Below you will find 6 films that contain lithium with their surface energy and mean nearest-neighbour distance, all of them computed with MEAM in LAMMPS.

| crystal | crystal structure | film | surface energy (J/m²) | mean nearest-neighbour distance (Å) |
|---|---|---|---|---|
| LiMg2(10-10) | R32 | 7.9 Å | 0.67 | 2.94 |
| Li3Mg2(001) | C2/m | 8.9 Å | 0.63 | 2.87 |
| LiMg(110) | CsCl type | 4.8 Å | 0.52 | 3.05 |
| Li2Mg(100) | Cmcm | 12.2 Å | 0.50 | 2.84 |
| Li4Mg(100) | C2/m | 13.7 Å | 0.42 | 2.86 |
| Li5Mg(10-10) | P-62m | 4.6 Å | 0.38 | 2.96 |

In this table, the surface energy and the mean nearest-neighbour distance are not related in any clear way. Of all the crystals here, LiMg(110) has the largest mean nearest-neighbour distance (3.05 Å), while Li2Mg(100) has the smallest (2.84 Å).